This table gives computed volume per atom and density for 9 crystals of space group P-62m that contain selenium. The calculations used PBE as implemented in VASP 6.6.1. The calculations do not produce the mean atomic mass. We obtain it from the formula of each crystal.

```
crystal    mean atomic mass (u)  volume per atom (Å³)  density (g/cm³)
Be4Se3                    38.99                  22.4             2.90
Sc2As3Se3                 68.95                  22.8             5.03
Si5Se                     36.57                  22.9             2.65
Mg7Se                     31.14                  23.5             2.20
SnSe5                     85.59                  23.7             6.01
TiSe3                     71.20                  24.1             4.90
Sb5Se                    114.63                  26.6             7.17
YSb5Se2                  106.96                  31.6             5.63
BaCd3Se4                  98.81                  38.3             4.29
```

The volume per atom spans from 22.4 Å³ for Be4Se3 to 38.3 Å³ for BaCd3Se4. A larger volume per atom usually goes with a higher mean atomic mass in this set. Mg7Se and Be4Se3 run against this trend. Mg7Se has the larger volume per atom (23.5 Å³ against 22.4 Å³). Yet its mean atomic mass is lower (31.14 u against 38.99 u). BaCd3Se4 and Sb5Se form one more exception. The larger volume per atom belongs to BaCd3Se4 (38.3 Å³, compared with 26.6 Å³ for Sb5Se). The mean atomic mass of BaCd3Se4, at 98.81 u, is lower than the 114.63 u found for Sb5Se.

Measured volumes are usually slightly smaller than those from PBE. The calculated densities are thus slightly too low.